I calculated the outward shift of the neighbours and defect formation energy of 10 nitrogen vacancies in crystals that contain nitrogen with MACE-MPA-0+D3(BJ), using MACE 0.3.16, and the values are collected in the table below.

```json
[
  {"crystal": "YSc2N3", "crystal structure": "Pmmm", "defect": "N vacancy (site 1 of 4), cell of 23 atoms", "mean outward shift of neighbours (Å)": 0.098, "defect formation energy (eV)": 3.5},
  {"crystal": "SiGe4SnN8", "crystal structure": "R3m", "defect": "N vacancy (next to 3 Ge and 1 Sn), cell of 27 atoms", "mean outward shift of neighbours (Å)": -0.047, "defect formation energy (eV)": 1.9},
  {"crystal": "Ga6PN5", "crystal structure": "Cm", "defect": "N vacancy (site 2 of 5), cell of 23 atoms", "mean outward shift of neighbours (Å)": -0.098, "defect formation energy (eV)": 2.8},
  {"crystal": "YN", "crystal structure": "P6_3/mmc", "defect": "N vacancy, cell of 47 atoms", "mean outward shift of neighbours (Å)": 0.121, "defect formation energy (eV)": 3.5},
  {"crystal": "ZrNCl", "crystal structure": "R-3m", "defect": "N vacancy, cell of 23 atoms", "mean outward shift of neighbours (Å)": 0.034, "defect formation energy (eV)": 3.7},
  {"crystal": "Ge3N4", "crystal structure": "P31c", "defect": "N vacancy (site 3 of 4), cell of 27 atoms", "mean outward shift of neighbours (Å)": -0.129, "defect formation energy (eV)": 2.2},
  {"crystal": "YScAlN3", "crystal structure": "P3m1", "defect": "N vacancy (next to 3 Sc and 3 Y), cell of 23 atoms", "mean outward shift of neighbours (Å)": 0.048, "defect formation energy (eV)": 3.8},
  {"crystal": "Si4GeSnN8", "crystal structure": "Pm", "defect": "N vacancy (site 1 of 8), cell of 27 atoms", "mean outward shift of neighbours (Å)": -0.120, "defect formation energy (eV)": 2.0},
  {"crystal": "Ga2InN3", "crystal structure": "P6_3mc", "defect": "N vacancy (next to 1 Ga and 3 In), cell of 35 atoms", "mean outward shift of neighbours (Å)": -0.135, "defect formation energy (eV)": 1.1},
  {"crystal": "GaInN2", "crystal structure": "P3m1", "defect": "N vacancy (next to 1 Ga and 3 In), cell of 35 atoms", "mean outward shift of neighbours (Å)": -0.141, "defect formation energy (eV)": 1.2}
]
```

I get the largest outward shift of the neighbours for the N vacancy in YN (0.121 Å) and the smallest outward shift of the neighbours for the N vacancy in GaInN2 (-0.141 Å). There is a loose tendency for crystals with a higher defect formation energy to have a larger outward shift of the neighbours too. Compare the N vacancy in Ge3N4 with the N vacancy in SiGe4SnN8. The defect formation energy of the N vacancy in Ge3N4 is 2.2 eV, that of the N vacancy in SiGe4SnN8 1.9 eV, but the outward shift of the neighbours of the N vacancy in Ge3N4, -0.129 Å, is smaller than that of the N vacancy in SiGe4SnN8, -0.047 Å. Split by whether they contain yttrium, the crystals give mean outward shifts of the neighbours of 0.089 Å (those 3) and -0.091 Å (the rest).

I treated the defects as neutral and took the pure elements as the source and sink of exchanged atoms.